For 8 point defects in crystals that contain tin, the table reports the outward shift of the neighbours, defect formation energy and maximum gap near the Fermi level as calculated with optB88-vdW in CP2K 2026.2.

```
crystal,crystal structure,defect,mean outward shift of neighbours (Å),defect formation energy (eV),max. gap near the Fermi level (eV)
SnS2,P6_3mc,"S vacancy (site 2 of 2), cell of 23 atoms",-0.065,1.393,0.74
PtSnS4,P-3m1,"S vacancy (next to 3 Pt), cell of 23 atoms",0.026,2.435,0.33
Si3Ge4Sn,Pmm2,"Si-on-Sn antisite, cell of 32 atoms",-0.173,-0.158,0.34
PtSn3Se8,P2/m,"Se vacancy (site 3 of 4), cell of 23 atoms",0.038,1.069,0.33
ZrSnS4,P2/m,"Sn vacancy, cell of 23 atoms",-0.079,3.070,0.21
Hf2SiSnO8,I-4m2,"Hf vacancy (8-fold site), cell of 23 atoms",0.261,18.358,2.77
PtSnSe2S2,P3m1,"Sn-on-S antisite (next to 3 Sn), cell of 24 atoms",0.072,1.661,0.20
GeSnSe2,Pmc2_1,"Ge vacancy, cell of 31 atoms",0.038,1.798,0.66
```

The table reveals no clear link between the outward shift of the neighbours and the maximum gap near the Fermi level. No crystal here exceeds the Hf vacancy in Hf2SiSnO8 in maximum gap near the Fermi level (2.77 eV), and none falls below the Sn-on-S antisite in PtSnSe2S2 (0.20 eV). The defects considered are neutral. Their energies take the pure elements as the reservoir for exchanged atoms.